**The change in volume per atom, maximum gap near the Fermi level and distance to the site's neighbours of point defects in crystals that contain silicon from calculation**

The table lists the change in volume per atom, maximum gap near the Fermi level and distance to the site's neighbours of 7 point defects in crystals that contain silicon. All values were calculated with HSE06 in the unnamed plane-wave code.

| crystal | crystal structure | defect | change in volume (%) | max. gap near the Fermi level (eV) | mean distance to neighbours (Å) |
|---|---|---|---|---|---|
| MgSiN2 | Pna2_1 | Sb-doped, cell of 32 atoms | 3.57 | 1.21 | 2.397 |
| Ca2SiO4 | I4/mmm | 5% Se | 8.68 | 5.24 | 2.319 |
| BaSi2 | Pnma | 3.12% Cl | 0.24 | 0.74 | 3.135 |
| TiFe4Si3 | P4/mmm | N-doped, cell of 32 atoms | 1.13 | 0.65 | 2.313 |
| SiC | P6_3mc | 12.5% Sn | 6.40 | 1.28 | 2.073 |
| In2Si2O7 | C2/m | Pb-doped, cell of 33 atoms | 1.86 | 2.21 | 2.346 |
| CaSiO3 | cubic perovskite | S-doped, cell of 40 atoms | 4.63 | 4.32 | 2.095 |

Sorted by change in volume per atom, the table starts with BaSi2 with 3.12% Cl at 0.24 %. It ends with Ca2SiO4 with 5% Se at 8.68 %. The change in volume per atom and the maximum gap near the Fermi level tend to rise together. This holds for most, though not necessarily all, entries. Sb-doped MgSiN2 and Pb-doped In2Si2O7 go against this tendency. Sb-doped MgSiN2 has the larger change in volume per atom, 3.57 % against 1.86 %. Yet its maximum gap near the Fermi level is smaller, 1.21 eV against 2.21 eV.